Table of band gap and volume per atom for crystals that contain bromine

The following table summarises the band gap and volume per atom of 14 crystals that contain bromine, each calculated with PBEsol as implemented in GPAW.

| crystal | band gap (eV) | volume per atom (Å³) |
|---|---|---|
| Cs4LiFeBr8 (P4/mmm) | 0.00 | 42.6 |
| Cs2GeSnBr3Cl3 (Pmmm) | 0.00 | 33.0 |
| Cs2AgBiBr6 (I4/mmm) | 1.06 | 35.1 |
| CsSrBr2Cl (Pm) | 4.38 | 39.4 |
| RbPbIBrCl (Pmmm) | 1.16 | 41.2 |
| Rb2Cu2Br3Cl3 (Cm) | 0.00 | 25.7 |
| KInBr2 (P-3m1) | 2.44 | 34.9 |
| KSnPBr2 (P-6m2) | 0.00 | 31.6 |
| Cs4Sn3PbBr12 (Im-3m) | 0.45 | 38.8 |
| AgHgBr2 (R3m) | 0.00 | 32.8 |
| VCuBr2F (P2/m) | 0.00 | 19.6 |
| LiBr (zinc blende) | 4.82 | 24.9 |
| Na4Li2CdBr8 (I4/mmm) | 3.31 | 25.7 |
| MgAgHBr2 (P2/m) | 2.19 | 20.4 |

Knowing the volume per atom of a crystal in this set tells one little about its band gap. Averaged over the 5 crystals that contain caesium, the volume per atom is 37.8 Å³. For the others, the mean is 28.5 Å³. Although the volume per atom of CsSrBr2Cl (39.4 Å³) is close to that of Cs4Sn3PbBr12 (38.8 Å³), the two differ clearly in band gap, with 4.38 eV and 0.45 eV.

Whether all of these crystals can be made is not something these calculations show, and some exist only on paper.